Mean nearest-neighbour distance and Debye temperature for a set of crystals that contain palladium

Calculations with EAM in LAMMPS 22 Jul 2025 have given us the mean nearest-neighbour distance and Debye temperature of 12 crystals that contain palladium, which are set out in the table below.

```
crystal      structure  mean nearest-neighbour distance (Å)  elastic Debye temperature (K)
AuPd4             R-3m                               2.7540                            240
Pd5Mo            P-62m                               2.7728                            248
NiPd           WC type                               2.6536                            298
Fe2Pd9Pt        P4/mmm                               2.7042                            305
CoPd2Pt           P2/m                               2.6848                            316
FeNi4Pd2Pt        P4mm                               2.5086                            319
Fe3Co4Pd4Pt       Pmm2                               2.5975                            324
Fe3Ni2Pd          C2/m                               2.5125                            326
Fe3CoNiPd         Amm2                               2.5376                            327
Fe8Co4Ni3Pd       Pmm2                               2.5072                            332
FeCoPd2           P2/m                               2.6433                            337
Fe8Co7Pd        P4/mmm                               2.4619                            401
```

Looking across the table, the mean nearest-neighbour distance and the Debye temperature mostly move in opposite directions, so that a larger mean nearest-neighbour distance usually comes with a lower Debye temperature. Against this trend, FeCoPd2 combines a larger mean nearest-neighbour distance than FeNi4Pd2Pt (2.6433 Å versus 2.5086 Å) with a Debye temperature that is higher (337 K versus 319 K). The mean nearest-neighbour distance ranges from 2.4619 Å for Fe8Co7Pd up to 2.7728 Å for Pd5Mo.